**Defect formation energy and density of states near the Fermi level of point defects in crystals that contain aluminium**

Here are 8 point defects in crystals that contain aluminium together with their defect formation energy and density of states near the Fermi level. These values are calculated, not measured: the method is r2SCAN, and the program is GPAW 26.7.0.

| crystal | crystal structure | defect | defect formation energy (eV) | DOS within 0.4 eV of the Fermi level (states/eV per atom) |
|---|---|---|---|---|
| LuAl2 | cubic Laves | Al vacancy, cell of 23 atoms | 2.224 | 0.55 |
| Ti6Al16Ir7 | Fm-3m | Ti-on-Ir antisite (site 2 of 2), cell of 29 atoms | 3.809 | 0.54 |
| TiAl6W | C2/m | Al vacancy (next to 8 Al, 3 Ti and 1 W), cell of 23 atoms | 2.324 | 0.36 |
| Al2Cu | I4/mcm | Al-on-Cu antisite, cell of 24 atoms | 0.473 | 0.30 |
| Ti2TaNbAl12 | Pmmm | Ta-on-Al antisite (site 1 of 6), cell of 32 atoms | 0.868 | 0.30 |
| Al6CuPt | P4/mmm | Al-on-Pt antisite, cell of 32 atoms | 2.088 | 0.29 |
| MgAl2Cu | Cmcm | H interstitial, cell of 33 atoms | 0.492 | 0.24 |
| LiAlSi | P4/nmm | Si-on-Al antisite, cell of 24 atoms | 0.851 | 0.14 |

As a rule, defect formation energy and density of states near the Fermi level move together in this table. A higher defect formation energy tends to come with a higher density of states near the Fermi level, though not in every case. An exception appears with the Si-on-Al antisite in LiAlSi and the Al-on-Cu antisite in Al2Cu. Although the Si-on-Al antisite in LiAlSi has the higher defect formation energy (0.851 eV against 0.473 eV), its density of states near the Fermi level of 0.14 states/eV per atom is lower than the 0.30 states/eV per atom of the Al-on-Cu antisite in Al2Cu. The defect formation energy ranges from 0.473 eV for the Al-on-Cu antisite in Al2Cu up to 3.809 eV for the Ti-on-Ir antisite in Ti6Al16Ir7. We treat the defects as neutral and take the energies for atoms exchanged with the pure elements.